This table holds calculated maximum lasting d-shell moment, Sommerfeld coefficient and maximum instantaneous d-shell moment for 9 crystals that contain carbon. The calculations used PBEsol+DMFT and were run in w2dynamics 1.1.5 on the bands of Quantum ESPRESSO 7.5. The crystal structures used here had been relaxed beforehand with r2SCAN. DMFT describes the paramagnet at 600 K. I did not calculate the mean atomic mass. It comes directly from the chemical formula.

```
crystal   structure  max. lasting moment of a d shell (μB)  Sommerfeld coefficient γ (mJ/(K²·mol of atoms))  mean atomic mass (u)  max. instantaneous moment of a d shell (μB)
TiTaCN          R3m                                  0.062                                              0.9                  63.7                                        1.503
Ni2BC          Amm2                                  0.095                                              1.5                  35.1                                        1.050
Zr2Nb4C3      P-3m1                                  0.104                                              2.1                  65.6                                        1.698
VWSi2C4        P3m1                                  0.076                                              0.8                  42.4                                        1.675
NbW2CN2          Cm                                  0.015                                              0.9                  83.4                                        1.587
In2Co6CN      Fm-3m                                  0.500                                              6.0                  60.9                                        1.492
ZrNbC2        P-3m1                                  0.077                                              0.6                  52.0                                        1.658
Ta2NbC3       P-3m1                                  0.060                                              0.6                  81.8                                        1.657
Ti4CN2        I-4m2                                  0.183                                              2.2                  33.1                                        1.549
```

The maximum lasting d-shell moment and the Sommerfeld coefficient tend to move together in this set: crystals with a larger maximum lasting d-shell moment usually have a larger Sommerfeld coefficient. An exception to this is ZrNbC2. Its maximum lasting d-shell moment (0.077 μB) is larger than that of NbW2CN2 (0.015 μB), yet its Sommerfeld coefficient (0.6 mJ/(K²·mol of atoms)) is smaller than the 0.9 mJ/(K²·mol of atoms) of NbW2CN2.